Using PBE as implemented in VASP, the minimum optical phonon frequency, density and volume per atom were computed for 8 crystals of two elements. The table summarizes these values.

\begin{tabular}{lrrrr}
\hline
crystal & structure & min. optical phonon at Γ (cm⁻¹) & density (g/cm³) & volume per atom (Å³) \\
\hline
ZnSe & P6\_3mc & 44.3 & 5.07 & 23.64 \\
CoSb2 & Pa-3 & 44.3 & 8.17 & 20.48 \\
NiAu3 & Cu3Au type & 81.8 & 16.62 & 16.22 \\
Si7Sn & R3 & 93.5 & 3.29 & 19.89 \\
AgRu3 & P4/mmm & 102.5 & 11.61 & 14.70 \\
NiAg3 & I4/mmm & 108.4 & 9.91 & 16.01 \\
Ti3Ga & P6\_3/mmc & 133.0 & 5.42 & 16.34 \\
Si3N4 & I-43d & 277.1 & 3.41 & 9.75 \\
\hline
\end{tabular}

As a rule, though not without exceptions, the crystals whose minimum optical phonon frequency is higher are those whose volume per atom is smaller. A case that does not fit is that of Ti3Ga and AgRu3. The minimum optical phonon frequency is 133.0 cm⁻¹ for Ti3Ga and 102.5 cm⁻¹ for AgRu3, and the volume per atom is 16.34 Å³ and 14.70 Å³, so the crystal with the higher minimum optical phonon frequency here has the larger volume per atom.